## Crystals of two elements, calculated maximum zone-centre phonon frequency without LO shift, Young's modulus and bulk modulus

This table contains 11 crystals of two elements and their maximum zone-centre phonon frequency without LO shift, Young's modulus and bulk modulus, each calculated with MACE-MPA-0 in MACE 0.3.16.

```
crystal    structure  max. phonon at Γ, no LO shift (cm⁻¹)  Young's modulus (GPa)  bulk modulus (GPa)
Mn5Fe3        I4/mmm                                154.94                  228.3               154.4
HgO      zinc blende                                165.69                   15.4                81.6
ZnTe     zinc blende                                166.00                   53.6                46.2
TiAg       CsCl type                                167.12                   74.6               101.7
Rh2Ru           Immm                                178.61                  440.6               312.2
In2Ni         I4/mcm                                190.30                   90.1                71.9
NiPt          P4/mmm                                214.98                  225.8               223.3
Co3Cu           Pmmm                                242.33                  229.5               181.3
AlFe3     Cu3Au type                                310.95                  119.8               166.4
Al7Rh           Pmmm                                355.60                   91.2               101.2
NbO            Pm-3m                                449.26                  254.8               246.5
```

Where the Young's modulus is higher, the bulk modulus is usually higher as well. Mn5Fe3 and NiPt run against this tendency: Mn5Fe3 has the higher Young's modulus (228.3 GPa against 225.8 GPa), yet its bulk modulus is lower (154.4 GPa against 223.3 GPa). Rh2Ru shows the highest Young's modulus, 440.6 GPa, while HgO shows the lowest Young's modulus, 15.4 GPa.